We calculated the mean nearest-neighbour distance and minimum optical phonon frequency for 10 crystals of space group I-4m2 that contain oxygen and collected the results in the table below. The method was SevenNet-l3i5, and the program was SevenNet. The mean atomic mass in the table was not a result of the calculations. It followed directly from the chemical formula.

```
crystal    mean nearest-neighbour distance (Å)  min. optical phonon at Γ (cm⁻¹)  mean atomic mass (u)
HfSi2GeO8                                 1.71                          -113.79                 36.27
ScVSi2O8                                  1.71                          -137.68                 23.34
HfSiO4                                    1.84                           101.61                 45.10
ZrSiO4                                    1.85                          -116.04                 30.55
HfTiO4                                    2.00                          -125.59                 48.39
Ag2PdSiO4                                 2.00                          -531.77                 51.78
LaTa2CuO7                                 2.04                            43.01                 61.49
ErNbO4                                    2.04                          -152.27                 54.03
YNbO4                                     2.04                          -173.08                 40.97
LaNb2InO7                                 2.09                           -52.20                 50.14
```

The minimum optical phonon frequency was highest for HfSiO4 at 101.61 cm⁻¹ and lowest for Ag2PdSiO4 at -531.77 cm⁻¹. In this set of crystals, the minimum optical phonon frequency told us little about the mean nearest-neighbour distance. We saw no clear pattern between them. When we read the phonon table, we treated every negative frequency as an imaginary one. An imaginary frequency indicated that the structure was not stable in this form.